Computed density of states near the Fermi level and work function for films with (100) faces

This brief covers 15 films with (100) faces. Their density of states near the Fermi level and work function, as listed in the table, were calculated with HSE06 in the unnamed code. Prior to these calculations, all structures were relaxed using r2SCAN.

```
crystal        crystal structure    film  DOS within 0.2 eV of the Fermi level (states/eV per atom)  work function (eV)
BaIrGe(100)               P4/nmm  10.5 Å                                                       0.45                 2.5
LaTiO3(100)                 Pnma  11.2 Å                                                       0.28                 2.9
CaNiGe(100)               P4/nmm   6.2 Å                                                       0.38                 3.2
LaMg2Zn2(100)             I4/mmm   4.3 Å                                                       0.82                 3.3
Nb5W2(100)                I4/mmm   8.0 Å                                                       0.68                 3.7
Ta8W(100)                 I4/mmm   9.8 Å                                                       0.70                 3.8
Hf2TaSi2(100)             P4/mbm  16.9 Å                                                       0.43                 4.0
Ta2Ni3(100)               P4/nmm   6.3 Å                                                       0.59                 4.1
CrAl(100)                 P4/nmm  11.9 Å                                                       0.41                 4.2
TiTa2Si2(100)             P4/mbm   9.9 Å                                                       0.50                 4.2
RuSn2(100)                I4/mcm   9.5 Å                                                       0.56                 4.3
Zn3Ru(100)                I4/mmm   5.6 Å                                                       0.58                 4.4
TaPd8(100)                I4/mmm   8.2 Å                                                       0.55                 4.7
WP2(100)                    C2/m  11.1 Å                                                       0.32                 4.8
La2SbTe3(100)             P4/nmm   4.4 Å                                                       0.39                 5.4
```

Comparing density of states near the Fermi level with work function across the table reveals no clear trend. The highest density of states near the Fermi level in the table belongs to LaMg2Zn2(100) (0.82 states/eV per atom). The lowest belongs to LaTiO3(100) (0.28 states/eV per atom).